For 11 crystals that contain nickel, the density of states near the Fermi level and formation energy shown below come from calculations with PBE, run in Quantum ESPRESSO 7.5.

| crystal | DOS within 0.2 eV of the Fermi level (states/eV per atom) | formation energy (eV/atom) |
|---|---|---|
| CoNiSiGe (Pmm2) | 0.538 | −0.26 |
| FeNi2 (Cmmm) | 0.834 | −0.08 |
| CoNiRuSi6 (Imm2) | 0.376 | −0.38 |
| Al4Ni (I4/m) | 0.408 | −0.18 |
| NbNi3 (I4/mmm) | 0.436 | −0.30 |
| NiSi2 (I4/mmm) | 0.547 | 0.01 |
| NiSe (NiAs type) | 0.663 | −0.25 |
| Co3Ni4Cu (P2/m) | 1.258 | 0.05 |
| Ni2Pd (P6_3/mmc) | 2.044 | 0.16 |
| Co2NiPd (P-6m2) | 1.058 | 0.09 |
| Ni3IrSi3Ge (Pm) | 0.290 | −0.48 |

Where the density of states near the Fermi level is higher, the formation energy is mostly higher too. The tendency has exceptions, among them CoNiSiGe and Al4Ni. Although the density of states near the Fermi level of CoNiSiGe is higher, at 0.538 states/eV per atom against 0.408 states/eV per atom, its formation energy is lower: −0.26 eV/atom against −0.18 eV/atom.

Looking at formation energy alone, Ni2Pd leads with 0.16 eV/atom, and Ni3IrSi3Ge trails with −0.48 eV/atom. In density of states near the Fermi level, CoNiSiGe and NiSi2 hardly differ (0.538 states/eV per atom and 0.547 states/eV per atom), yet the formation energy of CoNiSiGe is −0.26 eV/atom while that of NiSi2 is 0.01 eV/atom. On average, the formation energy comes to −0.28 eV/atom for the 4 crystals that contain silicon, and to −0.07 eV/atom for the rest.